The table below lists the minimum direct gaps of 9 crystals that contain silicon, as calculated with LDA in GPAW 26.7.0. The calculations start from structures that had already been relaxed at the PBEsol level. No calculation enters the mean atomic mass, which is determined by the formula of each crystal.

| crystal | minimum direct gap (eV) | mean atomic mass (u) |
|---|---|---|
| TiSi3O8 (P3m1) | 4.2 | 22 |
| ZnSiO3 (R32) | 3.7 | 28 |
| ZrSiO4 (I-4m2) | 3.3 | 31 |
| SiGeO4 (I4_1md) | 2.9 | 27 |
| SnSiO4 (Imm2) | 2.7 | 35 |
| SiGe2SnO8 (P3m1) | 2.6 | 35 |
| SiGeS4 (I-4) | 2.4 | 38 |
| TiSiPb2O6 (Fm-3m) | 1.8 | 59 |
| SiGeSn2O8 (Pm) | 1.4 | 39 |

With 4.2 eV, TiSi3O8 shows the largest minimum direct gap of the set, while SiGeSn2O8, with 1.4 eV, shows the smallest. A tendency can be seen for the mean atomic mass to be lower in those crystals whose minimum direct gap is larger.

One departure from this pattern concerns ZnSiO3 and SiGeO4. The minimum direct gap of ZnSiO3 is larger (3.7 eV against 2.9 eV), while its mean atomic mass is higher (28 u against 27 u). Separating the 3 crystals that contain tin from the others gives mean minimum direct gap values of 2.2 eV and 3.0 eV respectively. Whether each of these crystals can actually be synthesized is not shown by such calculations. Some are known only as hypothetical structures.